Calculated elastic constant C13, elastic constant C11, elastic constant C12 and mean nearest-neighbour distance for crystals of space group R-3m

The table lists the elastic constant C13, elastic constant C11, elastic constant C12 and mean nearest-neighbour distance of 11 crystals of space group R-3m, calculated with LDA in CP2K.

| crystal | C13 (GPa) | C11 (GPa) | C12 (GPa) | mean nearest-neighbour distance (Å) |
|---|---|---|---|---|
| ScAlN2 | 98.6 | 496 | 132 | 2.092 |
| YAlN2 | 100.6 | 358 | 141 | 2.183 |
| CoNiGe4 | 101.0 | 198 | 104 | 2.394 |
| TiSn3S8 | 24.5 | 85 | 26 | 2.477 |
| Sb2S3 | 29.1 | 115 | 33 | 2.700 |
| Sc2Te2Se | 15.7 | 89 | 18 | 2.783 |
| La2Se3 | 14.8 | 74 | 25 | 2.912 |
| Sn2TeS | 41.3 | 101 | 29 | 2.935 |
| Pb2TeS | 42.7 | 99 | 29 | 2.990 |
| La2GeBr2 | 15.7 | 74 | 22 | 3.031 |
| La2GeI2 | 12.9 | 64 | 18 | 3.121 |

The largest mean nearest-neighbour distance belongs to La2GeI2, the smallest to ScAlN2. The elastic constant C11 tends to be lower where the mean nearest-neighbour distance is larger. Sn2TeS runs against this: its mean nearest-neighbour distance is larger than that of TiSn3S8 (2.935 Å against 2.477 Å), but its elastic constant C11 is higher (101 GPa against 85 GPa).